This memo covers 10 crystals that contain iridium. Their density and volume per atom come from PBE calculations run in VASP and are given in the table that follows. Unlike the other columns, the mean atomic mass needs no calculation, since the formula alone determines it.

```
crystal    structure  density (g/cm³)  mean atomic mass (u)  volume per atom (Å³)
GaIr3           Cmmm            18.42                161.60                  14.6
PtIr       rock salt            18.41                193.65                  17.5
IrRu2      CdI2 type            15.51                131.45                  14.1
IrPb2    cubic Laves            12.76                202.21                  26.3
CsIr2         I4/mcm            11.69                172.45                  24.5
NaIr2         I4/mmm            10.36                135.81                  21.8
IrS      zinc blende            10.12                112.14                  18.4
IrB3P4         P-43m             5.38                 43.57                  13.5
Sr4Ir          Im-3m             4.42                108.54                  40.8
Al4Ir             Pm             3.73                 60.03                  26.7
```

The density spans a range from 3.73 g/cm³ for Al4Ir up to 18.42 g/cm³ for GaIr3. Sorting by mean atomic mass and by density gives broadly similar orders, since crystals with a higher mean atomic mass tend to have a higher density.

A counterexample: IrPb2 (mean atomic mass 202.21 u, density 12.76 g/cm³) and GaIr3 (mean atomic mass 161.60 u, density 18.42 g/cm³). The mean atomic mass of IrPb2 is higher, yet its density is lower. Why is IrPb2 less dense than GaIr3 when its atoms are heavier? They are spread out more, at 26.3 Å³ per atom compared with 14.6 Å³, and with density being mean atomic mass over volume per atom, the volume difference wins.